Minimum direct gaps of crystals that contain oxygen

This table gives calculated minimum direct gaps for 12 crystals that contain oxygen. The calculations used mBJ and were run in VASP. The structures come from an earlier relaxation with r2SCAN. No calculation was needed for the mean atomic mass. It is fixed by each formula.

| crystal | structure | mean atomic mass (u) | minimum direct gap (eV) |
|---|---|---|---|
| LaYO3 | C2/m | 55.2 | 4.84 |
| ZrTiGe2O6 | Pmm2 | 38.0 | 2.63 |
| AlInO3 | R3m | 38.0 | 4.41 |
| YScO3 | Imma | 36.4 | 4.83 |
| AlBiO3 | Imma | 56.8 | 2.82 |
| Zr3SnO8 | C2/m | 43.4 | 3.85 |
| YTaO4 | P-4m2 | 55.6 | 4.21 |
| YSc2AlO6 | P-6m2 | 30.2 | 5.23 |
| Y2Ge2O7 | Fd-3m | 39.6 | 5.21 |
| La2LuAlO6 | R3 | 57.6 | 4.41 |
| SrAl2SnO6 | R32 | 35.6 | 1.99 |
| Na2HgO2 | I4/mmm | 55.7 | 3.15 |

The range of minimum direct gap runs from 1.99 eV for SrAl2SnO6 up to 5.23 eV for YSc2AlO6. Sorting by mean atomic mass leaves the minimum direct gap scattered without a visible pattern. Compare LaYO3 and Na2HgO2. Their mean atomic mass is nearly equal, 55.2 u and 55.7 u, while their minimum direct gap clearly differs, 4.84 eV and 3.15 eV. Averaged over the 5 crystals that contain yttrium, the minimum direct gap is 4.86 eV. For the others it is 3.32 eV.